## Calculated surface energy and mean nearest-neighbour distance of films with (110) faces that contain bismuth

The table lists the surface energy and mean nearest-neighbour distance of 13 films with (110) faces that contain bismuth, all calculated with PET-MAD-S 1.6 in UPET 0.3.1.

```
crystal,crystal structure,film,surface energy (J/m²),mean nearest-neighbour distance (Å)
La2BiTe(110),I4_1/amd,9.2 Å,0.9,3.194
GeBiTe2(110),P2/m,6.2 Å,0.1,2.819
ScBi(110),rock salt,14.7 Å,1.0,2.966
Na3Bi(110),Fm-3m,10.7 Å,0.4,3.170
InBi(110),zinc blende,19.4 Å,0.4,2.915
KTl2Bi(110),Heusler,5.8 Å,0.2,3.413
NaBi(110),P4/mmm,19.2 Å,0.2,3.293
LaBi2(110),Cmce,6.9 Å,0.7,3.226
LaBi(110),rock salt,14.1 Å,0.9,3.249
GaBi(110),zinc blende,6.7 Å,0.4,2.748
BiVO4(110),I4_1/amd,7.7 Å,0.6,1.811
Ni2AuBi(110),Heusler,8.9 Å,0.5,2.580
LiBi(110),P4/mmm,4.7 Å,0.3,2.940
```

At 3.413 Å, the mean nearest-neighbour distance of KTl2Bi(110) is the largest in the set. That of BiVO4(110), 1.811 Å, is the smallest. In this table, the mean nearest-neighbour distance and the surface energy show no clear relation. ScBi(110) and LiBi(110) have nearly the same mean nearest-neighbour distance (2.966 Å and 2.940 Å) but clearly different surface energies: 1.0 J/m² and 0.3 J/m².